### Crystals that contain nitrogen and their density, volume per atom, c-axis product of resistivity and mean free path and density of states near the Fermi level

This section reports the density, volume per atom, c-axis product of resistivity and mean free path and density of states near the Fermi level of 6 crystals that contain nitrogen. The values were computed at the r2SCAN level using the unnamed code.

| crystal | density (g/cm³) | volume per atom (Å³) | c-axis product of resistivity and mean free path (×10⁻¹⁶ Ω m²) | DOS within 0.2 eV of the Fermi level (states/eV per atom) |
|---|---|---|---|---|
| Ti3CN2 (P-3m1) | 5.2 | 9.69 | 7.8 | 0.4 |
| Sc2TiN3 (P-3m1) | 4.7 | 10.63 | 32.5 | 0.2 |
| TiN (P6_3/mmc) | 4.6 | 11.13 | 7.2 | 0.5 |
| Sc2ZrN3 (P-3m1) | 5.3 | 11.59 | 30.7 | 0.2 |
| Hf3CN2 (P-3m1) | 13.4 | 11.91 | 9.4 | 0.3 |
| Zr3CN2 (P-3m1) | 7.0 | 12.41 | 9.2 | 0.3 |

The density of states near the Fermi level and the c-axis product of resistivity and mean free path tend to move in opposite directions. The c-axis product of resistivity and mean free path ranges from 7.2 ×10⁻¹⁶ Ω m² for TiN to 32.5 ×10⁻¹⁶ Ω m² for Sc2TiN3.